### Computed mean nearest-neighbour distance and surface energy for films with (11-20) faces

This table covers 9 films with (11-20) faces. Its columns give the mean nearest-neighbour distance and surface energy, computed with PET-OMat-S using UPET.

| crystal | crystal structure | film | mean nearest-neighbour distance (Å) | surface energy (J/m²) |
|---|---|---|---|---|
| Si2PbC3(11-20) | P3m1 | 9.9 Å | 1.8827 | 0.61 |
| SnGeSiC(11-20) | P3m1 | 7.5 Å | 2.0597 | 0.79 |
| MoN(11-20) | P6_3/mmc | 7.1 Å | 2.0952 | 2.08 |
| Al2Ga3P4N(11-20) | R3m | 5.6 Å | 2.2073 | 0.73 |
| AlGa2P3(11-20) | P3m1 | 3.8 Å | 2.3093 | 0.63 |
| MgZnSeS(11-20) | P3m1 | 10.1 Å | 2.3823 | 0.40 |
| SrAlCdSi2(11-20) | P3m1 | 6.5 Å | 2.6144 | 0.58 |
| HgCdSe2(11-20) | P3m1 | 8.8 Å | 2.6385 | 0.16 |
| BaHfBiSb(11-20) | R3m | 6.6 Å | 3.0315 | 0.53 |

Now compare the surface energy with the mean nearest-neighbour distance. Crystals whose surface energy is higher mostly have a smaller mean nearest-neighbour distance. This is a tendency, not a strict rule. Not every pair follows this. For MoN(11-20), the surface energy is 2.08 J/m², above the 0.61 J/m² of Si2PbC3(11-20). But the mean nearest-neighbour distance of MoN(11-20) is 2.0952 Å, which is larger than the 1.8827 Å of Si2PbC3(11-20). BaHfBiSb(11-20) has the largest mean nearest-neighbour distance here, 3.0315 Å. Si2PbC3(11-20) has the smallest, 1.8827 Å.